For 12 sheets that contain selenium we computed the band gap and ionisation energy with LDA in VASP 6.6.1, and the results are collected in the table. The crystal structures were relaxed beforehand with PBE+D3(BJ), a different method from the one used for these values.

```
crystal                             form  band gap (eV)  ionisation energy (eV)
Sb2Se3                          3 layers          0.661                    5.22
Hf3Se2S4                    single layer          0.694                    6.04
WMoSe4                      single layer          1.517                    5.47
Bi4TeSe5                    single layer          0.828                    6.09
As4Se3S3                        2 layers          0.769                    5.50
GaInSe2                         4 layers          0.562                    5.68
PtSe2                           2 layers          0.147                    5.03
Bi2Sb2Te3Se3                single layer          0.361                    5.42
GaSe          parallel, Se over a hollow          1.302                    5.67
GaInSeS                         3 layers          0.794                    5.87
TiSnSe4                     single layer          0.000                    5.71
GaInTeSe                    single layer          1.179                    5.68
```

The ionisation energy spans the range from 5.03 eV for PtSe2 to 6.09 eV for Bi4TeSe5. For this set of crystals there is no obvious connection between the band gap and the ionisation energy.